### Computed band gaps for crystals that contain oxygen

Calculated with rSCAN in VASP 6.6.1, the band gaps of 11 crystals that contain oxygen are collected in the table below. Structures used here come from an earlier relaxation with PBEsol. Unlike the other columns, the mean atomic mass comes from the formula rather than from the calculations.

```
crystal     structure  band gap (eV)  mean atomic mass (u)
MnCoSn2O6          R3          0.000                    45
Sr2HfRuO6        I4/m          0.000                    55
SnO2         fluorite          0.629                    50
Zn3CdO4            Cm          0.762                    47
NbNO           P2_1/c          1.925                    41
BaSrTi2O6       Fm-3m          2.167                    42
SrZr2PbO6       Fm-3m          3.481                    57
NaNO3            R-3c          3.519                    17
BaSrZrHfO6       Pmmm          3.951                    59
Zr2HfO6         P-3m1          3.962                    51
Zr3HfO8         P-4m2          4.657                    48
```

Consider SnO2 and Zr2HfO6: the mean atomic masses are nearly equal, 50 u and 51 u, but the band gaps are 0.629 eV and 3.962 eV. No clear link between the mean atomic mass and the band gap appears among these crystals.